For 16 crystals of three elements, I calculated the Poisson's ratio and Debye temperature with PET-OMAD-S+D3(BJ) in UPET, and the results are in the table below. Keep in mind that the mean atomic mass comes from the formula, not from the calculations.

\begin{tabular}{lrrrr}
\hline
crystal & structure & Poisson's ratio & elastic Debye temperature (K) & mean atomic mass (u) \\
\hline
Si7GeC8 & Pm & 0.1820 & 1038 & 22.8 \\
AlB3P4 & P-4m2 & 0.2413 & 764 & 22.9 \\
Si3GeO8 & R-3 & 0.2256 & 1062 & 23.7 \\
Sc6AlN7 & R-3m & 0.1965 & 925 & 28.2 \\
AlGa2N3 & I-4m2 & 0.2718 & 662 & 34.7 \\
Al5As2P3 & I-4m2 & 0.2924 & 435 & 37.8 \\
Al2AsP & P3m1 & 0.3026 & 417 & 40.0 \\
AlGa2P3 & I-4m2 & 0.2799 & 426 & 43.2 \\
Ga4InN5 & I-4m2 & 0.2931 & 526 & 46.4 \\
BaNa2S2 & P-3m1 & 0.2738 & 288 & 49.5 \\
HfSiC2 & P6\_3mc & 0.3492 & 402 & 57.6 \\
AlGa2As3 & I-4m2 & 0.2755 & 325 & 65.2 \\
AlB2Sb3 & C222\_1 & 0.2543 & 356 & 69.0 \\
TiRhAs & half-Heusler & 0.3519 & 352 & 75.2 \\
AlIn2Sb3 & P3m1 & 0.2980 & 213 & 103.7 \\
GaInSb2 & F-43m & 0.2977 & 212 & 107.0 \\
\hline
\end{tabular}

The highest Poisson's ratio belongs to TiRhAs (0.3519), while Si7GeC8 has the lowest (0.1820). On the whole, the Poisson's ratio rises with the mean atomic mass in this table. AlB2Sb3 and Al2AsP go the other way. The mean atomic mass is 69.0 u for AlB2Sb3 and 40.0 u for Al2AsP, so higher for AlB2Sb3, but the Poisson's ratio of AlB2Sb3 is lower, 0.2543 against 0.3026. In the series AlGa2N3 0.2718, AlGa2P3 0.2799, AlGa2As3 0.2755, only one element changes, moving down its group, but the Poisson's ratio does not move in one direction. The 4 crystals that contain arsenic have a mean Poisson's ratio of 0.3056, and the others one of 0.2636.